# Calculated mean nearest-neighbour distance, surface energy and density of states near the Fermi level of films with (001) faces

Calculated with PBEsol in GPAW, the mean nearest-neighbour distance, surface energy and density of states near the Fermi level of 7 films with (001) faces are set out below.

| crystal | crystal structure | film | mean nearest-neighbour distance (Å) | surface energy (J/m²) | DOS within 0.2 eV of the Fermi level (states/eV per atom) |
|---|---|---|---|---|---|
| Hf2Ag(001) | I4/mmm | 5.9 Å | 2.9197 | 2.9 | 2.096 |
| IrW(001) | Pmma | 14.4 Å | 2.6961 | 2.9 | 0.788 |
| AlAs(001) | rock salt | 7.9 Å | 2.5768 | 0.6 | 0.539 |
| MoGe2(001) | I4/mmm | 16.4 Å | 2.6585 | 1.7 | 0.518 |
| CdSe(001) | rock salt | 11.3 Å | 2.7414 | 0.3 | 0.179 |
| NiS2(001) | Pa-3 | 5.5 Å | 2.1720 | 0.3 | 0.497 |
| Cu6Ag(001) | C2/m | 5.7 Å | 2.4897 | 2.0 | 0.321 |

The highest density of states near the Fermi level in the table belongs to Hf2Ag(001), at 2.096 states/eV per atom, and the lowest to CdSe(001), at 0.179 states/eV per atom. There is a general tendency for a higher surface energy to be accompanied by a higher density of states near the Fermi level. Cu6Ag(001) is an exception: its surface energy is higher than that of AlAs(001) (2.0 J/m² against 0.6 J/m²), yet its density of states near the Fermi level is lower (0.321 states/eV per atom against 0.539 states/eV per atom).